For 15 point defects in crystals that contain tellurium, I calculated the maximum shift of a host atom and outward shift of the neighbours with PBE+D3(BJ) in GPAW, and the results are in the table below.

| crystal | crystal structure | defect | max. shift of a host atom (Å) | mean outward shift of neighbours (Å) |
|---|---|---|---|---|
| Ga2TeSe | P6_3mc | Ga-on-Te antisite, cell of 32 atoms | 0.09 | 0.06 |
| W2Mo2TeS7 | P3m1 | Mo vacancy (next to 3 S and 3 Te), cell of 35 atoms | 0.21 | -0.05 |
| Hf4TeSe7 | Pm | Se vacancy (site 6 of 7), cell of 23 atoms | 0.06 | 0.06 |
| Ga3InTe2S2 | P3m1 | Ga vacancy (site 2 of 3), cell of 31 atoms | 0.93 | -0.33 |
| MoTeS | P-3m1 | S vacancy, −0.8% biaxial strain in the (0001) plane, cell of 23 atoms | 0.05 | -0.02 |
| WMoTe2S2 | P3m1 | W-on-Mo antisite, cell of 24 atoms | 0.01 | 0.00 |
| ZnSiGe2Te2 | R3m | Ge vacancy (next to 3 Ge and 1 Zn), cell of 23 atoms | 0.50 | -0.30 |
| Bi5SbTe6 | P3m1 | Te vacancy (site 6 of 6), cell of 35 atoms | 0.31 | -0.15 |
| HfTe2 | CdI2 type | Te vacancy, cell of 26 atoms | 0.28 | 0.28 |
| WMoTeS3 | P3m1 | Te-on-Mo antisite (next to 3 S and 3 Te), cell of 36 atoms | 0.35 | 0.23 |
| MnBi2Te4 | R-3m | Te-on-Mn antisite, cell of 28 atoms | 0.20 | 0.19 |
| WMoTeSe3 | P3m1 | Mo-on-W antisite (next to 6 Se), cell of 36 atoms | 0.01 | 0.00 |
| W4Te3S5 | Pm | S-on-W antisite (site 2 of 4), cell of 24 atoms | 0.10 | 0.05 |
| Al4TeSe2S | P3m1 | Se-on-S antisite, cell of 32 atoms | 0.06 | 0.06 |
| ZrTeSe | P3m1 | Zr vacancy, cell of 26 atoms | 0.09 | -0.06 |

Taking the 5 crystals that contain selenium, the mean maximum shift of a host atom is 0.06 Å, against 0.29 Å for the rest. Between the maximum shift of a host atom and the outward shift of the neighbours there is no clear connection in these results.